The following table gives calculated net spin moment per atom, density, volume per atom and degree of spin polarisation near the Fermi level for 8 crystals of space group P6_3/mmc. The calculations used PBEsol and were carried out in SIESTA.

\begin{tabular}{lrrrr}
\hline
crystal & net moment per atom (μB) & density (g/cm³) & volume per atom (Å³) & degree of spin polarisation (\%) \\
\hline
MgVN2 & 0.1 & 4.701 & 9.12 & 30 \\
LaCrGe3 & 0.3 & 7.299 & 18.60 & 48 \\
InCoNi & 0.3 & 9.497 & 13.55 & 44 \\
YCrGe3 & 0.3 & 6.753 & 17.64 & 40 \\
BaFeO3 & 0.4 & 6.140 & 13.05 & 100 \\
TiHI & 0.7 & 4.092 & 23.78 & 99 \\
CoNi3 & 0.9 & 9.314 & 10.47 & 79 \\
VHI & 1.0 & 4.378 & 22.61 & 100 \\
\hline
\end{tabular}

The net spin moment per atom spans a range from 0.1 μB for MgVN2 up to 1.0 μB for VHI. In most rows, a larger net spin moment per atom is paired with a higher degree of spin polarisation near the Fermi level. Treat this as a tendency, not a rule. A counterexample: CoNi3 (net spin moment per atom 0.9 μB, degree of spin polarisation near the Fermi level 79 %) and BaFeO3 (net spin moment per atom 0.4 μB, degree of spin polarisation near the Fermi level 100 %). The net spin moment per atom of CoNi3 is larger, yet its degree of spin polarisation near the Fermi level is lower.